### Computed mean nearest-neighbour distance, Young's modulus and transverse speed of sound of crystals of space group Pm-3m

The table below lists the mean nearest-neighbour distance, Young's modulus and transverse speed of sound of 10 crystals of space group Pm-3m, all calculated with r2SCAN in GPAW 26.7.0.

```
crystal   mean nearest-neighbour distance (Å)  Young's modulus (GPa)  transverse speed of sound (km/s)
ZnNi3C                                 2.0240                    175                             2.826
SrB6                                   1.9019                    285                             5.896
Pb4Se3S                                3.0640                     75                             1.931
NaLi3Br4                               2.8183                     42                             2.262
Na3LiBr4                               2.9299                     37                             2.123
Y3TlC                                  2.6555                    166                             3.231
Sn4Se3S                                2.9792                     79                             2.317
Li4BrCl3                               2.6107                     56                             3.022
CdNi3C                                 2.0725                    180                             2.731
Ca3AsCl3                               2.8751                     69                             3.278
```

In general, the transverse speed of sound falls as the mean nearest-neighbour distance rises, though not in every case. A case that does not fit is the comparison of Ca3AsCl3 (mean nearest-neighbour distance 2.8751 Å, transverse speed of sound 3.278 km/s) with CdNi3C (mean nearest-neighbour distance 2.0725 Å, transverse speed of sound 2.731 km/s), where the larger mean nearest-neighbour distance is accompanied by a higher transverse speed of sound. Likewise, Y3TlC has a larger mean nearest-neighbour distance than ZnNi3C (2.6555 Å and 2.0240 Å, respectively), but a higher transverse speed of sound (3.231 km/s and 2.826 km/s).